Results for crystals that contain nitrogen: longitudinal speed of sound, volume per atom and elastic constant C13

This table collects the longitudinal speed of sound, volume per atom and elastic constant C13 of 10 crystals that contain nitrogen. Each value was calculated in UPET with PET-MAD-S 1.6.

| crystal | structure | longitudinal speed of sound (km/s) | volume per atom (Å³) | C13 (GPa) |
|---|---|---|---|---|
| HgSnPN | P3m1 | 3.8 | 21.064 | 36.9 |
| ThNCl | P4/nmm | 4.2 | 19.532 | 52.9 |
| HfCuN2 | P3m1 | 5.6 | 11.515 | 130.1 |
| Hf3CN2 | P-3m1 | 5.6 | 11.957 | 137.9 |
| YAlIn2N4 | I-42m | 6.1 | 14.696 | 125.0 |
| Al4In2PN5 | P3m1 | 7.2 | 13.424 | 99.0 |
| NbMo3C2N2 | P3m1 | 7.5 | 10.486 | 155.1 |
| ZrNbCN | P3m1 | 8.0 | 11.694 | 133.0 |
| Sc3GaN4 | R-3m | 8.8 | 10.778 | 96.9 |
| GaBN2 | P3m1 | 9.1 | 8.593 | 121.5 |

Crystals with a higher longitudinal speed of sound tend to have a smaller volume per atom. Al4In2PN5 and HfCuN2 run against this tendency. Al4In2PN5 has the higher longitudinal speed of sound of the two (7.2 km/s and 5.6 km/s), while its volume per atom is larger (13.424 Å³ and 11.515 Å³). The highest longitudinal speed of sound in the table belongs to GaBN2 (9.1 km/s), the lowest to HgSnPN (3.8 km/s).